**A table of elastic constant C11 and bulk modulus for crystals of space group P3m1**

For this exercise we take 8 crystals of space group P3m1 and tabulate their elastic constant C11 and bulk modulus, values that were calculated with SevenNet-0 using SevenNet.

| crystal | C11 (GPa) | bulk modulus (GPa) |
|---|---|---|
| ZnInNiSn | 95.63 | 75.53 |
| MgMn5Se3S3 | 70.79 | 51.73 |
| Si5Ge2SnC4 | 180.69 | 118.05 |
| InBP2 | 90.84 | 72.04 |
| Zn5HgO6 | 156.63 | 120.61 |
| Mg3TeSeS | 73.93 | 43.82 |
| Cd6TeSe5 | 56.81 | 41.74 |
| Al2GaBSb4 | 61.42 | 47.19 |

Broadly speaking, the crystals with a higher bulk modulus are also those with a higher elastic constant C11, though the link is a tendency rather than a rule. One exception is MgMn5Se3S3 compared with Mg3TeSeS. Its bulk modulus of 51.73 GPa exceeds the 43.82 GPa of Mg3TeSeS, while its elastic constant C11 of 70.79 GPa is lower than the 73.93 GPa of Mg3TeSeS.